### Calculated defect formation energy, outward shift of the neighbours and maximum shift of a host atom of point defects in crystals that contain gallium

Calculated values (PBEsol, VASP) of the defect formation energy, outward shift of the neighbours and maximum shift of a host atom are tabulated for 10 point defects in crystals that contain gallium.

```json
[
  {"crystal": "Ga2AsN", "crystal structure": "P-4m2", "defect": "Ga vacancy, cell of 31 atoms", "defect formation energy (eV)": 1.36, "mean outward shift of neighbours (Å)": 0.328, "max. shift of a host atom (Å)": 0.54},
  {"crystal": "Ga4SnSe7", "crystal structure": "Pc", "defect": "Se vacancy (site 6 of 7), cell of 23 atoms", "defect formation energy (eV)": 2.13, "mean outward shift of neighbours (Å)": -0.398, "max. shift of a host atom (Å)": 0.50},
  {"crystal": "GaIn2Sb3", "crystal structure": "P3m1", "defect": "In vacancy (site 1 of 2), cell of 23 atoms", "defect formation energy (eV)": 2.11, "mean outward shift of neighbours (Å)": -0.449, "max. shift of a host atom (Å)": 0.47},
  {"crystal": "AlGaPN", "crystal structure": "Pmm2", "defect": "Ga-on-P antisite, cell of 32 atoms", "defect formation energy (eV)": 2.27, "mean outward shift of neighbours (Å)": 0.137, "max. shift of a host atom (Å)": 0.34},
  {"crystal": "Na2AlGaO4", "crystal structure": "C2/m", "defect": "O vacancy (next to 2 Al and 1 Ga), cell of 31 atoms", "defect formation energy (eV)": 6.03, "mean outward shift of neighbours (Å)": -0.030, "max. shift of a host atom (Å)": 0.33},
  {"crystal": "Ga6PN5", "crystal structure": "P3m1", "defect": "N vacancy (site 1 of 5), cell of 35 atoms", "defect formation energy (eV)": 3.73, "mean outward shift of neighbours (Å)": -0.076, "max. shift of a host atom (Å)": 0.18},
  {"crystal": "Ga5Sb2As2P", "crystal structure": "R3m", "defect": "As-on-Sb antisite (site 1 of 2), cell of 30 atoms", "defect formation energy (eV)": -0.54, "mean outward shift of neighbours (Å)": -0.142, "max. shift of a host atom (Å)": 0.15},
  {"crystal": "Al2Ga3P5", "crystal structure": "R3m", "defect": "P-on-Ga antisite (site 2 of 3), cell of 30 atoms", "defect formation energy (eV)": 2.74, "mean outward shift of neighbours (Å)": 0.023, "max. shift of a host atom (Å)": 0.13},
  {"crystal": "GaAl3N4", "crystal structure": "P3m1", "defect": "N vacancy (site 4 of 4), cell of 31 atoms", "defect formation energy (eV)": 5.77, "mean outward shift of neighbours (Å)": -0.037, "max. shift of a host atom (Å)": 0.08},
  {"crystal": "AlGa3AsP3", "crystal structure": "R3m", "defect": "P-on-As antisite, cell of 32 atoms", "defect formation energy (eV)": -0.25, "mean outward shift of neighbours (Å)": -0.056, "max. shift of a host atom (Å)": 0.07}
]
```

The Ga vacancy in Ga2AsN has the largest outward shift of the neighbours (0.328 Å) and the In vacancy in GaIn2Sb3 the smallest outward shift of the neighbours (-0.449 Å). No tendency linking the outward shift of the neighbours to the defect formation energy can be made out from these values. Defect energies are given for neutral defects, with atoms exchanged with the pure elements.